Computed longitudinal speed of sound and lattice parameter a across crystals of the Cu3Au type

This table holds calculated longitudinal speed of sound and lattice parameter a for 13 crystals of the Cu3Au type. The method was PET-MAD-S 1.6, and the program was UPET.

```json
[
  {"crystal": "AuSn3", "longitudinal speed of sound (km/s)": 2.735, "a (Å)": 4.5739},
  {"crystal": "BaIn3", "longitudinal speed of sound (km/s)": 2.970, "a (Å)": 4.9917},
  {"crystal": "NaSn3", "longitudinal speed of sound (km/s)": 3.206, "a (Å)": 4.7074},
  {"crystal": "Ag3Au", "longitudinal speed of sound (km/s)": 3.297, "a (Å)": 4.1275},
  {"crystal": "ThSn3", "longitudinal speed of sound (km/s)": 3.359, "a (Å)": 4.7084},
  {"crystal": "Ag3Pd", "longitudinal speed of sound (km/s)": 3.639, "a (Å)": 4.0605},
  {"crystal": "AgPt3", "longitudinal speed of sound (km/s)": 3.752, "a (Å)": 3.9724},
  {"crystal": "InPt3", "longitudinal speed of sound (km/s)": 3.832, "a (Å)": 4.0155},
  {"crystal": "AuPd3", "longitudinal speed of sound (km/s)": 3.892, "a (Å)": 3.9704},
  {"crystal": "LuPd3", "longitudinal speed of sound (km/s)": 3.999, "a (Å)": 4.0519},
  {"crystal": "GaPt3", "longitudinal speed of sound (km/s)": 4.088, "a (Å)": 3.9093},
  {"crystal": "AgPd3", "longitudinal speed of sound (km/s)": 4.239, "a (Å)": 3.9598},
  {"crystal": "TaRu3", "longitudinal speed of sound (km/s)": 5.000, "a (Å)": 3.8774}
]
```

Top of the range in lattice parameter a: BaIn3, 4.9917 Å. Bottom: TaRu3, 3.8774 Å. In most cases, where the longitudinal speed of sound is higher, the lattice parameter a is smaller. Not all pairs follow the trend. ThSn3 has a higher longitudinal speed of sound than AuSn3 (3.359 km/s vs. 2.735 km/s). Its lattice parameter a is larger, though: 4.7084 Å vs. 4.5739 Å. Likewise, LuPd3 does not follow the tendency when set against AgPt3. Its longitudinal speed of sound is 3.999 km/s, while AgPt3 has 3.752 km/s. So LuPd3 has the higher longitudinal speed of sound. Its lattice parameter a of 4.0519 Å is still larger than the 3.9724 Å of AgPt3. The 3 crystals that contain tin have a mean lattice parameter a of 4.6632 Å. The rest average 4.0936 Å.